Density of states near the Fermi level and change in volume per atom of point defects in crystals that contain molybdenum

For 14 point defects in crystals that contain molybdenum I calculated the density of states near the Fermi level and change in volume per atom with r2SCAN+D3(BJ), using the unnamed plane-wave code. The results are in the table below.

```
crystal	crystal structure	defect	DOS within 0.4 eV of the Fermi level (states/eV per atom)	change in volume (%)
Mo	bcc	Ag-doped, cell of 32 atoms	0.61	0.28
AlMoB	Cmcm	25% W	0.20	-0.04
ZrMoN2	P-6m2	B-doped, cell of 36 atoms	0.46	0.52
TaWMoS6	P3m1	N-doped, cell of 36 atoms	0.26	-0.93
TiMo3Te2Se6	Imm2	P-doped, cell of 24 atoms	0.45	-0.14
ZrMo3Te8	Pm	Br-doped, cell of 24 atoms	0.48	3.16
W2Mo2Te5Se3	Pm	20% Sb	0.35	-1.76
TiPdMoS6	Cm	As-doped, cell of 27 atoms	0.24	1.03
Mo3Ge	Pm-3n	8.33% W	0.46	0.11
TaW2MoS8	Pmm2	P-doped, cell of 24 atoms	0.23	0.08
ReWMo2Se8	Imm2	6.25% P	0.22	-2.24
TaMo3S8	P-6m2	12.5% N	0.06	-4.54
GaMo2C	P6_3/mmc	Sn-doped, cell of 32 atoms	0.56	1.59
NbMoS4	Cm	Bi-doped, cell of 36 atoms	0.37	1.49
```

Where the change in volume per atom is larger, the density of states near the Fermi level is usually higher too. As-doped TiPdMoS6 does not fit the trend. Compared with P-doped TiMo3Te2Se6, its change in volume per atom is larger (1.03 % against −0.14 %), while its density of states near the Fermi level is lower (0.24 states/eV per atom against 0.45 states/eV per atom). Mean change in volume per atom: −1.80 % for the 3 crystals that contain tantalum, 0.36 % for all others. Change in volume per atom ranges from −4.54 % for TaMo3S8 with 12.5% N up to 3.16 % for Br-doped ZrMo3Te8.